The table below lists the volume per atom and minimum direct gap of 11 crystals that contain magnesium, calculated with r2SCAN in VASP 6.6.1. Unlike the other columns, the mean atomic mass is not computed but simply read off from the formula.

| crystal | structure | volume per atom (Å³) | minimum direct gap (eV) | mean atomic mass (u) |
|---|---|---|---|---|
| Mg2ZrSiO6 | R3 | 9.90 | 5.3 | 26.4 |
| SrMgTi2O6 | I4mm | 12.67 | 3.0 | 30.4 |
| Mg3Zr2O7 | Cmc2_1 | 11.35 | 4.9 | 30.6 |
| MgVSbO6 | Cm | 11.62 | 2.1 | 32.6 |
| Mg3Zn3Ga4N8 | C2 | 11.74 | 1.5 | 36.7 |
| Li2MgGeSe4 | I-42m | 23.98 | 2.2 | 53.3 |
| Mg4Te2SeS | C2/m | 22.51 | 1.0 | 57.9 |
| Mg3Te2Se | C2/m | 24.29 | 1.1 | 67.8 |
| Mg3Zn2Cd3Se8 | Pm | 26.26 | 1.8 | 73.3 |
| MgCd4Se5 | I-4m2 | 28.34 | 1.4 | 86.9 |
| Mg3Zn2CdTe6 | P31m | 32.17 | 1.8 | 90.1 |

A higher mean atomic mass tends to come with a larger volume per atom in this table. MgVSbO6 and SrMgTi2O6 go against this: MgVSbO6 has a mean atomic mass of 32.6 u and SrMgTi2O6 one of 30.4 u, but the volume per atom is 11.62 Å³ for MgVSbO6 and 12.67 Å³ for SrMgTi2O6, so that of MgVSbO6 is smaller.

Calculations of this type leave open whether every one of these crystals can be made, and some have only ever existed on paper.